**Crystals of space group P4/mmm: mean nearest-neighbour distance, Young's modulus and density from calculation**

Tblite calculations at the GFN1-xTB level supplied the mean nearest-neighbour distance, Young's modulus and density of the 8 crystals of space group P4/mmm collected here.

```
crystal	mean nearest-neighbour distance (Å)	Young's modulus (GPa)	density (g/cm³)
GeSiC2	2.14	369.6	5.25
Ti2CN	2.12	331.8	5.30
HfTiV2C2N2	1.95	300.8	8.39
TiVCN	1.99	289.0	5.90
Al2AsP	2.55	104.8	3.97
ZnPb3Te3Se	3.00	97.8	8.53
GaAlAs2	2.61	73.5	5.71
Ag2BrCl	2.85	25.0	5.84
```

The highest Young's modulus in the table belongs to GeSiC2, at 369.6 GPa, and the lowest Young's modulus to Ag2BrCl, at 25.0 GPa. In most rows, Young's modulus and mean nearest-neighbour distance pull in opposite directions: a higher Young's modulus usually comes with a smaller mean nearest-neighbour distance. GeSiC2 and HfTiV2C2N2 do not fit the pattern. The Young's modulus of GeSiC2, 369.6 GPa, is higher than that of HfTiV2C2N2, 300.8 GPa, but its mean nearest-neighbour distance is larger: 2.14 Å versus 1.95 Å.

Calculations of this kind do not show whether all of these crystals can be made. Some of them exist only on paper.